Crystals that contain aluminium: mean nearest-neighbour distance and formation energy

For 18 crystals that contain aluminium, the mean nearest-neighbour distance and formation energy were calculated with PBE, using CP2K, and are given in the following table. Mean atomic masses are included for reference. They are fixed by the formula and are not calculated quantities.

| crystal | structure | mean nearest-neighbour distance (Å) | formation energy (eV/atom) | mean atomic mass (u) |
|---|---|---|---|---|
| Hf3AlC | Cmcm | 2.3992 | −0.67 | 114.89 |
| Hf4AlN3 | P6_3/mmc | 2.3257 | −1.54 | 97.87 |
| Zr2HfAl | Heusler | 3.0021 | −0.13 | 96.98 |
| Zr4AlIn | P-6m2 | 2.8973 | −0.30 | 84.45 |
| AlGaIn2As4 | P3m1 | 2.5574 | −0.30 | 78.25 |
| AlGaSbAs | P3m1 | 2.5516 | −0.23 | 73.35 |
| Sc2TaVAl2As2 | Pm | 2.6078 | −0.43 | 65.70 |
| Sc5Al2As7 | C2/m | 2.6776 | −1.01 | 57.37 |
| TaAl5 | P6_322 | 2.7976 | −0.16 | 52.64 |
| AlInCu2W4O16 | C2 | 1.8860 | −1.96 | 52.51 |
| Ti3Ta2Al11 | P4mm | 2.7710 | −0.36 | 50.14 |
| AlGa5P6 | Cm | 2.3852 | −0.49 | 46.79 |
| Al4Ag | I4/mmm | 2.8424 | −0.02 | 43.16 |
| AlGaIn2O6 | Cm | 1.9645 | −1.83 | 42.23 |
| Y2AlN3 | P-3m1 | 2.3081 | −1.42 | 41.14 |
| Al3WN4 | P2/m | 2.0469 | −0.71 | 40.10 |
| TiAl | CsCl type | 2.7603 | −0.28 | 37.42 |
| Al2GeSnO6 | R3 | 1.9556 | −1.96 | 34.13 |

The mean nearest-neighbour distance ranges from 1.8860 Å for AlInCu2W4O16 to 3.0021 Å for Zr2HfAl. Crystals with a higher formation energy tend to have a larger mean nearest-neighbour distance as well. The tendency does not hold for AlGaSbAs and Ti3Ta2Al11. With a formation energy of −0.23 eV/atom, AlGaSbAs exceeds Ti3Ta2Al11 (−0.36 eV/atom), but the mean nearest-neighbour distance of AlGaSbAs, 2.5516 Å, is smaller than that of Ti3Ta2Al11, 2.7710 Å.